For 7 crystals of space group Pm-3m, the lattice parameter a, density and degree of spin polarisation near the Fermi level were calculated with PBE using Quantum ESPRESSO. The results are given in the table below.

```
crystal  a (Å)  density (g/cm³)  degree of spin polarisation (%)
HgRu3C    4.10            12.42                            24.62
Hf3CrN4   4.49            11.83                            15.38
Mn3PdN    3.93             7.81                            30.83
VCo3N     3.75             7.61                            37.81
Mn3ZnN    3.78             7.51                            21.98
Fe4C      3.76             7.35                            72.58
MgCo3C    3.77             6.63                            54.38
```

A tendency was seen for the degree of spin polarisation near the Fermi level to be lower in crystals with a larger lattice parameter a. For HgRu3C and Mn3ZnN, the relation was reversed: HgRu3C had the larger lattice parameter a (4.10 Å, compared with 3.78 Å), yet its degree of spin polarisation near the Fermi level (24.62 %) was higher than that of Mn3ZnN (21.98 %). The 3 crystals that contain carbon had a mean degree of spin polarisation near the Fermi level of 50.53 %, compared with 26.50 % for the remainder.